# Table of formation energy and mean nearest-neighbour distance for crystals that contain carbon

This table covers 11 crystals that contain carbon. For each it gives formation energy and mean nearest-neighbour distance, as calculated with PET-OMat-S using UPET 0.3.1.

\begin{tabular}{lrr}
\hline
crystal & formation energy (eV/atom) & mean nearest-neighbour distance (Å) \\
\hline
Hf4P4C (I4/mmm) & -0.56 & 2.4384 \\
In4CN3 (Pm-3m) & 0.59 & 2.3695 \\
TiTaAl2C4 (C2/m) & -0.14 & 2.1560 \\
NbCrCN (P4/mmm) & -0.40 & 2.1481 \\
CaGa2C2 (P2/m) & 0.49 & 2.1175 \\
HfSi3Ge2C2 (Amm2) & 0.19 & 2.0673 \\
TaSi5Ge3C3 (Pm) & 0.31 & 2.0649 \\
SiGe3PbC5 (R3m) & 0.58 & 1.9850 \\
SiC (Pnnm) & 0.08 & 1.7509 \\
CaC2 (I4/mmm) & -0.08 & 1.6964 \\
SrZrC4 (C2/m) & -0.02 & 1.6942 \\
\hline
\end{tabular}

Knowing the mean nearest-neighbour distance of a crystal here says little about its formation energy.